The following table covers 11 crystals of space group Cm. Their density and maximum zone-centre phonon frequency without LO shift are not measured values but results of rVV10 calculations that I carried out with the unnamed code. The mean atomic mass is fixed by the formula of each crystal and is therefore not a calculated result.

| crystal | density (g/cm³) | max. phonon at Γ, no LO shift (cm⁻¹) | mean atomic mass (u) |
|---|---|---|---|
| Bi4TeSe5 | 7.18 | 162.67 | 135.84 |
| Sb4TeSe5 | 5.73 | 186.19 | 100.95 |
| WMoTe4 | 8.18 | 261.74 | 131.70 |
| ZrHf2Se4S2 | 6.13 | 284.96 | 92.02 |
| W3Te5S | 8.81 | 339.95 | 135.73 |
| NbMoS4 | 4.59 | 376.64 | 52.85 |
| AsP3 | 3.24 | 428.41 | 41.96 |
| W3Te5O | 8.90 | 467.87 | 133.95 |
| Ge7SnO8 | 4.58 | 631.07 | 47.19 |
| AlB2PN2 | 2.17 | 1156.42 | 17.93 |
| AlB2AsN2 | 2.89 | 1184.18 | 25.26 |

The maximum zone-centre phonon frequency without LO shift ranges from 162.67 cm⁻¹ for Bi4TeSe5 to 1184.18 cm⁻¹ for AlB2AsN2. Crystals with a higher mean atomic mass mostly have a lower maximum zone-centre phonon frequency without LO shift. Compared with Sb4TeSe5, W3Te5S has a higher mean atomic mass, 135.73 u against 100.95 u. Its maximum zone-centre phonon frequency without LO shift, however, is higher: 339.95 cm⁻¹ for W3Te5S and 186.19 cm⁻¹ for Sb4TeSe5. W3Te5O and ZrHf2Se4S2 also depart from the tendency. Although the mean atomic mass of W3Te5O is higher, at 133.95 u compared with 92.02 u for ZrHf2Se4S2, its maximum zone-centre phonon frequency without LO shift (467.87 cm⁻¹) is higher than that of ZrHf2Se4S2 (284.96 cm⁻¹). Crystals that contain selenium, of which there are 3, average 211.27 cm⁻¹ in maximum zone-centre phonon frequency without LO shift, while the others average 605.79 cm⁻¹.